A comparison of crystals that contain tin by density and volume per atom

I used GPAW with PBE+D4 to calculate the density and volume per atom for 7 crystals that contain tin. The table gives the values I obtained. The mean atomic mass in the table is not a result of my calculations. It follows directly from the formula of each crystal.

| crystal | density (g/cm³) | mean atomic mass (u) | volume per atom (Å³) |
|---|---|---|---|
| SnSb (rock salt) | 7.11 | 120 | 28.1 |
| SnSe (rock salt) | 6.19 | 99 | 26.5 |
| SnSe2 (CdI2 type) | 5.94 | 92 | 25.8 |
| AuSn (NiAs type) | 11.41 | 158 | 23.0 |
| SnS2 (CdI2 type) | 4.48 | 61 | 22.6 |
| PtSn (NiAs type) | 12.89 | 157 | 20.2 |
| SnO2 (rutile) | 6.82 | 50 | 12.2 |

The density ranges from 4.48 g/cm³ for SnS2 to 12.89 g/cm³ for PtSn. When I compared the mean atomic mass with the density, a higher mean atomic mass was most of the time linked to a higher density. I noticed at least one case that does not fit. With 92 u, the mean atomic mass of SnSe2 is higher than the 50 u of SnO2, but the density of SnSe2 is lower, at 5.94 g/cm³ against 6.82 g/cm³. The lower density of SnSe2 compared with SnO2 comes from the larger room its atoms take up, 25.8 Å³ per atom against 12.2 Å³. This more than makes up for its heavier atoms, since density is mean atomic mass over volume per atom.